This table holds mean nearest-neighbour distance and lattice parameter b for 9 crystals of space group Immm that contain nitrogen. The values come from PET-OMAD-S calculations run in UPET 0.3.1.

| crystal | mean nearest-neighbour distance (Å) | b (Å) |
|---|---|---|
| InBi2N3 | 2.374 | 5.00 |
| Hf3BN2 | 2.291 | 4.59 |
| Zr4HfN5 | 2.257 | 4.54 |
| Zr2HfN3 | 2.248 | 4.53 |
| ZrHf2Nb2N5 | 2.211 | 4.45 |
| Sc2AlN3 | 2.122 | 4.42 |
| Nb3CN2 | 2.158 | 4.37 |
| Hf2Ti3N5 | 2.135 | 4.35 |
| La3Ti2N3O4 | 2.130 | 4.00 |

In most pairs, the crystal with the larger mean nearest-neighbour distance also has the larger lattice parameter b. Compare Hf2Ti3N5 with Sc2AlN3. With 2.135 Å, Hf2Ti3N5 has a larger mean nearest-neighbour distance than Sc2AlN3 (2.122 Å), and still its lattice parameter b of 4.35 Å is smaller than that of Sc2AlN3, which is 4.42 Å. For the lattice parameter b, the two ends of the table are La3Ti2N3O4 at 4.00 Å and InBi2N3 at 5.00 Å.